The table lists the minimum direct gaps of 9 crystals of space group I-4m2, calculated with WC in Quantum ESPRESSO. Geometries were taken from a preceding PBEsol relaxation. Unlike the other columns, the mean atomic mass follows from the chemical formula rather than from calculation.

```
crystal	minimum direct gap (eV)	mean atomic mass (u)
Cd2HgSeS2	0.2	94.75
Ga2InN3	0.6	49.38
ZnCd2SeS2	0.9	72.22
Zn5TeSe2S2	1.0	67.66
AlGa2As2P	1.2	57.87
Si4GeC5	1.5	24.50
Mg4CdO5	1.8	28.96
Sc2InN3	1.8	41.13
HfSi2SnO8	2.8	40.11
```

- The minimum direct gap of HfSi2SnO8, 2.8 eV, is the maximum of the set. The minimum, 0.2 eV, belongs to Cd2HgSeS2.
- Crystals with a larger minimum direct gap tend to have a lower mean atomic mass.
- Compared with Ga2InN3, Zn5TeSe2S2 has a larger minimum direct gap (1.0 eV against 0.6 eV), while its mean atomic mass is higher (67.66 u against 49.38 u).
- The tendency is also broken by HfSi2SnO8 relative to Si4GeC5: minimum direct gap of 2.8 eV against 1.5 eV, but mean atomic mass of 40.11 u against 24.50 u, so the mean atomic mass of HfSi2SnO8 is higher despite its larger minimum direct gap.
- Averaged over the 3 crystals that contain selenium, the minimum direct gap is 0.7 eV. The other crystals average 1.6 eV.